## A table of change in volume per atom, distance to the site's neighbours and substitution energy for germanium-doped crystals that contain oxygen

Below you will find 10 germanium-doped crystals that contain oxygen, together with their change in volume per atom, distance to the site's neighbours and substitution energy. These numbers were calculated using UPET 0.3.1 and PET-OMat-S.

| crystal | crystal structure | defect | change in volume (%) | mean distance to neighbours (Å) | substitution energy (eV) |
|---|---|---|---|---|---|
| HfSnO4 | P-42_1m | Ge-doped, cell of 24 atoms | −2.9 | 1.97 | 6.03 |
| AlCuO2 | R-3m | Ge-doped, cell of 28 atoms | 1.5 | 1.94 | 5.04 |
| TiO2 | P4_2/mnm | Ge-doped, cell of 24 atoms | −1.0 | 1.93 | 4.40 |
| RbMgBO3 | P6_3/mmc | Ge-doped, cell of 36 atoms | 6.4 | 1.81 | 3.79 |
| SiO2 | P6_322 | Ge-doped, cell of 36 atoms | 0.8 | 1.74 | 3.75 |
| AlGaO3 | R32 | Ge-doped, cell of 40 atoms | −0.7 | 1.95 | 1.93 |
| ScGa2InO6 | P-3m1 | Ge-doped, cell of 30 atoms | 0.5 | 1.89 | 1.37 |
| ScZnInO4 | R3m | Ge-doped, cell of 28 atoms | −1.7 | 2.03 | 1.36 |
| Cd2SnO4 | Pbam | Ge-doped, cell of 28 atoms | −2.3 | 1.98 | 0.31 |
| Na3BiO4 | P2/c | Ge-doped, cell of 32 atoms | −2.9 | 1.97 | −0.64 |

Broadly speaking, where the distance to the site's neighbours is larger, the change in volume per atom is smaller. Not every pair follows this. The change in volume per atom of Ge-doped ScZnInO4 (−1.7 %) is larger than that of Ge-doped HfSnO4 (−2.9 %), even though Ge-doped ScZnInO4 has a larger distance to the site's neighbours, 2.03 Å against 1.97 Å.